# Worked example: change in volume per atom, distance to the site's neighbours and maximum gap near the Fermi level of point defects in crystals that contain cadmium

For this exercise we take 13 point defects in crystals that contain cadmium and tabulate their change in volume per atom, distance to the site's neighbours and maximum gap near the Fermi level. Every value was calculated with PBE, using the unnamed code.

| crystal | crystal structure | defect | change in volume (%) | mean distance to neighbours (Å) | max. gap near the Fermi level (eV) |
|---|---|---|---|---|---|
| Cd3SeS2 | I-4m2 | Br-doped, cell of 30 atoms | 2.0 | 2.9088 | 0.81 |
| Zn4Cd2Te3S3 | Cm | I-doped, cell of 36 atoms | 1.4 | 2.9110 | 0.47 |
| Cd5Se4S | Imm2 | 12.5% Br | 3.2 | 2.9450 | 0.44 |
| MgCdS2 | P3m1 | Mn-doped, cell of 36 atoms | -1.0 | 2.4182 | 1.50 |
| CdSO4 | Pmn2_1 | In-doped, cell of 24 atoms | 2.7 | 2.4575 | 1.74 |
| Mg2ZnCdO4 | Amm2 | Ga-doped, cell of 32 atoms | -1.7 | 1.8984 | 1.48 |
| Zn6CdO7 | C2/m | 7.14% N | 0.1 | 2.2013 | 0.24 |
| ZnCdSeS | P3m1 | Al-doped, cell of 36 atoms | 1.2 | 2.3855 | 0.56 |
| ZnCdGeSnO6 | R3 | Al-doped, cell of 40 atoms | -4.8 | 1.9516 | 1.60 |
| MgZn3Cd2O6 | Cm | In-doped, cell of 36 atoms | 0.3 | 2.0928 | 0.43 |
| Zn2Cd3S5 | Cm | In-doped, cell of 30 atoms | 1.3 | 2.5844 | 1.12 |
| MgZnCd4Te6 | Cm | Al-doped, cell of 36 atoms | -0.1 | 2.7086 | 0.82 |
| Cd2TeSe | P-4m2 | In-doped, cell of 32 atoms | 1.1 | 2.8465 | 0.24 |

The change in volume per atom and the distance to the site's neighbours broadly rise together: the crystals with a larger change in volume per atom are, for the most part, those with a larger distance to the site's neighbours. This does not hold for every pair. Although the change in volume per atom of Al-doped ZnCdSeS (1.2 %) is larger than that of Al-doped MgZnCd4Te6 (-0.1 %), the distance to the site's neighbours of Al-doped ZnCdSeS is smaller: 2.3855 Å against 2.7086 Å. Splitting the table, the mean distance to the site's neighbours is 2.1203 Å for the 5 crystals that contain oxygen and 2.7135 Å for the remaining ones.